## Density of states near the Fermi level and distance to the site's neighbours of point defects in crystals that contain selenium

This table holds calculated density of states near the Fermi level and distance to the site's neighbours of 6 point defects in crystals that contain selenium. Method: r2SCAN+D3(BJ), program: GPAW.

| crystal | crystal structure | defect | DOS within 0.4 eV of the Fermi level (states/eV per atom) | mean distance to neighbours (Å) |
|---|---|---|---|---|
| TaWSeS3 | P3m1 | 8.33% P | 0.32 | 2.4454 |
| Mo2Te3Se | Pm | 16.7% Bi | 0.41 | 2.8507 |
| PtSe2 | CdI2 type | Te-doped, cell of 27 atoms | 0.21 | 2.7480 |
| Pt3Se5S | R3 | 20% Bi | 0.27 | 2.7192 |
| Ta2Se | P4/nmm | Te-doped, cell of 24 atoms | 0.52 | 2.8798 |
| NbMoSe4 | P-6m2 | 25% Bi | 0.68 | 2.9683 |

Where the distance to the site's neighbours is larger, the density of states near the Fermi level is usually higher too. The trend fails for Te-doped PtSe2 against TaWSeS3 with 8.33% P. Distance to the site's neighbours: 2.7480 Å and 2.4454 Å. Density of states near the Fermi level: 0.21 states/eV per atom and 0.32 states/eV per atom. So Te-doped PtSe2 has the larger distance to the site's neighbours, yet its density of states near the Fermi level is lower.